The mean nearest-neighbour distance, shear modulus and bulk modulus of crystals of three elements compared

The mean nearest-neighbour distance, shear modulus and bulk modulus of 8 crystals of three elements were calculated with PBEsol in GPAW, and the results are collected in the following table.

| crystal | structure | mean nearest-neighbour distance (Å) | shear modulus (GPa) | bulk modulus (GPa) |
|---|---|---|---|---|
| Na2MgSe2 | Ibam | 2.69 | 10.18 | 26 |
| K3Na2Cl5 | Immm | 2.90 | 11.12 | 21 |
| CaZnF4 | Cmmm | 2.06 | 28.87 | 89 |
| AlIn2As3 | I-4m2 | 2.55 | 30.54 | 62 |
| Si6SnPb | R3m | 2.44 | 39.58 | 71 |
| TiNbGe2 | Cmmm | 2.60 | 63.75 | 147 |
| SrMgO2 | P4/mmm | 2.39 | 73.51 | 112 |
| VReB4 | P-6m2 | 1.92 | 221.97 | 301 |

The mean nearest-neighbour distance is largest for K3Na2Cl5, at 2.90 Å, and smallest for VReB4, at 1.92 Å. If we order the crystals by bulk modulus, the mean nearest-neighbour distance mostly decreases along the list, so a higher bulk modulus tends to come with a smaller mean nearest-neighbour distance. TiNbGe2 and CaZnF4 go against this tendency. TiNbGe2 has the higher bulk modulus (147 GPa against 89 GPa), yet its mean nearest-neighbour distance is larger: 2.60 Å against 2.06 Å.